# Calculated density and mean nearest-neighbour distance of crystals that contain tungsten

Listed here are 12 crystals that contain tungsten with their density and mean nearest-neighbour distance, calculated with r2SCAN in VASP.

| crystal | density (g/cm³) | mean nearest-neighbour distance (Å) |
|---|---|---|
| W2MoSn6 (C222) | 11.1 | 2.9007 |
| TiCu2AgW (I4mm) | 10.7 | 2.6871 |
| TiWGe (P-62m) | 10.7 | 2.5914 |
| Co6WMo (P-6m2) | 11.6 | 2.4820 |
| RuWN (P4/nmm) | 14.3 | 2.3085 |
| Ta4WMo3N8 (C2/m) | 13.0 | 2.1944 |
| W2C (CdI2 type) | 16.8 | 2.1242 |
| AlWN2 (P-6m2) | 10.4 | 2.1220 |
| VWN2 (Pmm2) | 11.6 | 2.1167 |
| HfWN2 (P-6) | 14.1 | 2.0913 |
| V6WN7 (R-3) | 7.8 | 2.0185 |
| ReW3O12 (Cm) | 7.0 | 1.8231 |

W2C has the highest density, at 16.8 g/cm³, and ReW3O12 the lowest, at 7.0 g/cm³. In this set, the mean nearest-neighbour distance does not follow the density in any clear way.